Below are minimum optical phonon frequency, maximum zone-centre phonon frequency without LO shift and band gap for 12 crystals that contain selenium. All numbers come from r2SCAN+D3(BJ) calculations run in the unnamed code.

```json
[
  {"crystal": "H3SeC4", "structure": "P2_1/c", "min. optical phonon at Γ (cm⁻¹)": 33.92, "max. phonon at Γ, no LO shift (cm⁻¹)": 3237.41, "band gap (eV)": 2.5},
  {"crystal": "CuBSe2", "structure": "I-42d", "min. optical phonon at Γ (cm⁻¹)": 77.83, "max. phonon at Γ, no LO shift (cm⁻¹)": 587.95, "band gap (eV)": 1.7},
  {"crystal": "InPSe2S2", "structure": "C2", "min. optical phonon at Γ (cm⁻¹)": 54.74, "max. phonon at Γ, no LO shift (cm⁻¹)": 543.95, "band gap (eV)": 2.1},
  {"crystal": "Mg2Al2Se5", "structure": "P-3m1", "min. optical phonon at Γ (cm⁻¹)": 37.81, "max. phonon at Γ, no LO shift (cm⁻¹)": 483.20, "band gap (eV)": 1.9},
  {"crystal": "TaMoSe2S2", "structure": "P-6m2", "min. optical phonon at Γ (cm⁻¹)": 22.81, "max. phonon at Γ, no LO shift (cm⁻¹)": 400.43, "band gap (eV)": 0.0},
  {"crystal": "GeSnSe2S2", "structure": "Pm", "min. optical phonon at Γ (cm⁻¹)": 81.12, "max. phonon at Γ, no LO shift (cm⁻¹)": 341.58, "band gap (eV)": 0.6},
  {"crystal": "Sn3SeS5", "structure": "R3", "min. optical phonon at Γ (cm⁻¹)": 73.46, "max. phonon at Γ, no LO shift (cm⁻¹)": 335.99, "band gap (eV)": 1.6},
  {"crystal": "SnSeS", "structure": "P2/m", "min. optical phonon at Γ (cm⁻¹)": 69.16, "max. phonon at Γ, no LO shift (cm⁻¹)": 316.30, "band gap (eV)": 1.1},
  {"crystal": "WSe2", "structure": "P6_3/mmc", "min. optical phonon at Γ (cm⁻¹)": 22.49, "max. phonon at Γ, no LO shift (cm⁻¹)": 311.22, "band gap (eV)": 1.1},
  {"crystal": "Ga4Te3Se", "structure": "Pm", "min. optical phonon at Γ (cm⁻¹)": 49.85, "max. phonon at Γ, no LO shift (cm⁻¹)": 291.50, "band gap (eV)": 0.7},
  {"crystal": "NbSe2", "structure": "R3m", "min. optical phonon at Γ (cm⁻¹)": 134.32, "max. phonon at Γ, no LO shift (cm⁻¹)": 284.35, "band gap (eV)": 0.0},
  {"crystal": "Ti3Te5Se", "structure": "R3", "min. optical phonon at Γ (cm⁻¹)": 89.99, "max. phonon at Γ, no LO shift (cm⁻¹)": 277.58, "band gap (eV)": 0.0}
]
```

Crystals with a higher maximum zone-centre phonon frequency without LO shift mostly have a larger band gap as well, though not in every case. TaMoSe2S2 and WSe2 go against this: TaMoSe2S2 has the higher maximum zone-centre phonon frequency without LO shift (400.43 cm⁻¹ against 311.22 cm⁻¹), yet its band gap is smaller, 0.0 eV against 1.1 eV. A further exception: GeSnSe2S2 has the higher maximum zone-centre phonon frequency without LO shift (341.58 cm⁻¹ against 316.30 cm⁻¹ for SnSeS), but its band gap (0.6 eV) is smaller than the 1.1 eV of SnSeS.